This entry collects density, bulk modulus, mean nearest-neighbour distance and maximum zone-centre phonon frequency without LO shift for 9 crystals of two elements. The values come from PBE calculations carried out in VASP.

\begin{tabular}{lrrrr}
\hline
crystal & density (g/cm³) & bulk modulus (GPa) & mean nearest-neighbour distance (Å) & max. phonon at Γ, no LO shift (cm⁻¹) \\
\hline
CsF (rock salt) & 4.41 & 21 & 3.0584 & 103 \\
ZrAl3 (I4/mmm) & 4.09 & 103 & 2.8387 & 332 \\
Al5Ag (C2/m) & 4.01 & 82 & 2.8230 & 318 \\
NbCu (P4/mmm) & 8.62 & 162 & 2.7603 & 227 \\
Fe3Sn (Cu3Au type) & 8.58 & 124 & 2.6953 & 252 \\
NiPb2 (Pnnm) & 10.73 & 47 & 2.6425 & 187 \\
InP (zinc blende) & 4.58 & 59 & 2.5802 & 283 \\
Al3Co (P4/mmm) & 4.09 & 106 & 2.5453 & 308 \\
GeO2 (P3\_121) & 4.03 & 38 & 1.7656 & 882 \\
\hline
\end{tabular}

The highest density here belongs to NiPb2 (10.73 g/cm³), and the lowest to Al5Ag (4.01 g/cm³). As a rule, though not always, a higher density comes with a lower maximum zone-centre phonon frequency without LO shift. Compare NbCu and CsF: the density is higher for NbCu (8.62 g/cm³ as opposed to 4.41 g/cm³), yet the maximum zone-centre phonon frequency without LO shift of NbCu is higher, at 227 cm⁻¹ against 103 cm⁻¹. Among the 3 crystals that contain aluminium, the density averages 4.06 g/cm³. Among the remaining crystals it averages 6.83 g/cm³.

PBE usually gives volumes slightly larger than measured, and so densities slightly too low.